### Screening of crystals of three elements by band gap and minimum optical phonon frequency

For this screening we calculated the band gap and minimum optical phonon frequency of 11 crystals of three elements using PBE+D3 as implemented in VASP, and the results are collected in the table.

```
crystal          structure  band gap (eV)  min. optical phonon at Γ (cm⁻¹)
In2SeS               P-6m2           0.45                               17
GaInS2              P6_3mc           0.93                               18
K2BrCl              P4/mmm           4.62                               49
Zn2PCl                P3m1           0.00                               50
Al3InAs4             P-43m           1.29                               66
Al3SbAs2             I-4m2           1.14                               70
CaHgBi        half-Heusler           0.00                               79
Mg3ZnS4               Cmmm           1.25                               88
Al2SbP               P-4m2           0.60                               95
BaSnO3    cubic perovskite           0.60                              118
Al2PN                 P3m1           0.00                              148
```

At the top of the range, the minimum optical phonon frequency of Al2PN is highest, at 148 cm⁻¹. At the bottom sits In2SeS, with 17 cm⁻¹. The minimum optical phonon frequency does not follow the band gap in any obvious way here.